Here are calculated values for 8 crystals of three elements, covering elastic constant C12, elastic constant C13 and shear modulus, obtained with r2SCAN+D3(BJ) using GPAW.

```
crystal	C12 (GPa)	C13 (GPa)	shear modulus (GPa)
ZrHfS4 (P3m1)	29	9.48	24
SiBiTe3 (P-31m)	21	10.39	13
GeBiTe3 (P-31m)	20	11.64	13
HfPtS4 (P3m1)	42	13.91	27
KNaTe (P4/nmm)	7	14.39	11
LaInTe3 (P3m1)	22	18.21	12
LiInTe2 (I-42d)	21	24.56	12
Al3As2P (P3m1)	52	42.10	47
```

There is a general tendency for the shear modulus to be higher where the elastic constant C12 is higher, with some exceptions. This does not hold for LaInTe3 and GeBiTe3: the elastic constant C12 of LaInTe3 is higher (22 GPa compared with 20 GPa), but its shear modulus is lower, 12 GPa against 13 GPa. The 5 crystals that contain tellurium have a mean shear modulus of 12 GPa, against 33 GPa for the rest.